This table holds volume per atom and formation energy for 10 crystals of two elements. The calculations used PET-OMat-S as implemented in UPET 0.3.1.

```
crystal,volume per atom (Å³),formation energy (eV/atom)
SnSe2 (Fd-3m),27.81,-0.3464
Rb3As (P6_3/mmc),45.12,-0.2595
LiIn2 (CdI2 type),23.49,-0.1870
Ag3Au (Cu3Au type),17.81,-0.0552
MgSc (R-3m),23.98,0.0202
Au2Ge (P6_3/mmc),18.47,0.0664
Si7Sn (C2/m),22.02,0.0751
Si7Sn (Cm),22.08,0.0873
CoRh (CsCl type),13.05,0.1682
NiAg3 (Cu3Au type),15.96,0.1718
```

In most cases, the crystal with the larger volume per atom has the lower formation energy. Si7Sn (Cm) and Ag3Au break the trend. With 22.08 Å³, the volume per atom of Si7Sn (Cm) is larger than the 17.81 Å³ of Ag3Au. The formation energy of Si7Sn (Cm) is higher, though: 0.0873 eV/atom against -0.0552 eV/atom. Across the table, the volume per atom ranges from 13.05 Å³ for CoRh to 45.12 Å³ for Rb3As.